Computed values of elastic constant C13, elastic constant C33 and shear modulus for crystals of three elements

In the table I have put together the elastic constant C13, elastic constant C33 and shear modulus of 14 crystals of three elements. I calculated every value myself in UPET at the PET-OMAD-S+D3(BJ) level.

| crystal | C13 (GPa) | C33 (GPa) | shear modulus (GPa) |
|---|---|---|---|
| Si3Ge3N8 (R-3m) | 88.04 | 636.48 | 208.7 |
| Sc3In2N5 (R-3m) | 102.06 | 375.73 | 130.2 |
| TiSiC2 (P6_3mc) | 129.17 | 293.99 | 75.4 |
| HfSiC2 (P6_3mc) | 130.26 | 272.64 | 59.1 |
| Ga2AsP (P-4m2) | 57.98 | 111.32 | 39.8 |
| Al3SbP2 (P3m1) | 41.97 | 146.49 | 32.8 |
| BiSb3Se6 (R3m) | 37.84 | 64.68 | 23.0 |
| NaLiCl2 (P4/mmm) | 12.93 | 73.48 | 21.2 |
| In5BiSb4 (R3m) | 23.97 | 79.01 | 19.5 |
| Bi2TeSe (P3m1) | 42.37 | 60.68 | 18.7 |
| BaAg2S2 (P-3m1) | 47.49 | 106.36 | 18.6 |
| Mg4CdS5 (I-4m2) | 54.76 | 70.51 | 16.1 |
| Zn2IN (P3m1) | 19.42 | 87.07 | 14.2 |
| Mg4AsCl5 (P-62m) | 14.11 | 104.33 | 12.0 |

When I compared the shear modulus with the elastic constant C33, a higher shear modulus was most of the time linked to a higher elastic constant C33. An example that breaks the pattern is BiSb3Se6 compared with Mg4AsCl5. Its shear modulus (23.0 GPa) is higher than that of Mg4AsCl5 (12.0 GPa), and still its elastic constant C33 (64.68 GPa) is lower than the 104.33 GPa of Mg4AsCl5. The comparison of NaLiCl2 with BaAg2S2 breaks the tendency too: NaLiCl2 has a higher shear modulus, 21.2 GPa rather than 18.6 GPa, but an elastic constant C33 that is lower, 73.48 GPa rather than 106.36 GPa.